# Lattice parameter c and mean nearest-neighbour distance in crystals of the CdI2 type, calculated values

For 15 crystals of the CdI2 type, the table gives the lattice parameter c and mean nearest-neighbour distance as calculated with PET-OMat-S+D3(BJ) using UPET. Unlike the other columns, the mean atomic mass follows directly from the formula.

```
crystal,mean atomic mass (u),c (Å),mean nearest-neighbour distance (Å)
PbI2,153.67,6.97,3.238
BaCl2,69.41,5.63,3.086
VI2,101.58,6.46,2.814
ZrSe2,83.06,6.03,2.687
MgBr2,61.37,6.24,2.673
VBr2,70.25,5.99,2.621
HfS2,80.87,5.73,2.537
MgCl2,31.74,5.81,2.503
VCl2,40.61,5.56,2.471
SiSe2,62.01,6.12,2.465
PtS2,86.40,4.69,2.391
BeCl2,26.64,5.75,2.248
SnO2,50.24,4.59,2.116
HfO2,70.16,4.56,2.099
SiO2,20.03,4.46,1.802
```

As a rule, the mean nearest-neighbour distance is larger where the lattice parameter c is larger, with some exceptions. SiSe2 has a larger lattice parameter c than BaCl2 (6.12 Å against 5.63 Å). Its mean nearest-neighbour distance, at 2.465 Å, is nevertheless smaller than the 3.086 Å of BaCl2. BeCl2 and VCl2 form a further exception: BeCl2 has the larger lattice parameter c (5.75 Å against 5.56 Å), yet its mean nearest-neighbour distance is smaller than that of VCl2 (2.248 Å against 2.471 Å). For the 3 crystals that contain oxygen, the mean lattice parameter c comes to 4.54 Å. For the others it comes to 5.92 Å.